## Calculated effective hole mass and band gap of crystals that contain oxygen

Consider the following 8 crystals that contain oxygen. Their effective hole mass and band gap were calculated using VASP at the LAK level, and the results are given in the table. Before these calculations were made, each structure was relaxed using PBEsol.

```json
[
  {"crystal": "ZrTiO4", "structure": "R-3m", "hole mass (mₑ)": 0.66, "band gap (eV)": 2.1},
  {"crystal": "Ga2InBiO6", "structure": "P-3m1", "hole mass (mₑ)": 2.05, "band gap (eV)": 1.6},
  {"crystal": "ScAuO2", "structure": "P6_3/mmc", "hole mass (mₑ)": 0.63, "band gap (eV)": 2.4},
  {"crystal": "GaInO3", "structure": "P6_3/mmc", "hole mass (mₑ)": 1.64, "band gap (eV)": 2.5},
  {"crystal": "CrCdO4", "structure": "I4_1/amd", "hole mass (mₑ)": 2.92, "band gap (eV)": 2.5},
  {"crystal": "HfSi2SnO8", "structure": "I-4m2", "hole mass (mₑ)": 2.27, "band gap (eV)": 4.0},
  {"crystal": "SrTiBi2O6", "structure": "R32", "hole mass (mₑ)": 0.59, "band gap (eV)": 0.9},
  {"crystal": "Ti2GeO6", "structure": "C222", "hole mass (mₑ)": 2.29, "band gap (eV)": 4.4}
]
```

- Crystals with a larger effective hole mass tend, on the whole, to have a larger band gap as well.
- Compare Ga2InBiO6 with ScAuO2: Ga2InBiO6 has the larger effective hole mass, 2.05 mₑ as against 0.63 mₑ, and yet its band gap (1.6 eV) is smaller than that of ScAuO2 (2.4 eV).
- The effective hole mass is largest for CrCdO4 (2.92 mₑ) and smallest for SrTiBi2O6 (0.59 mₑ).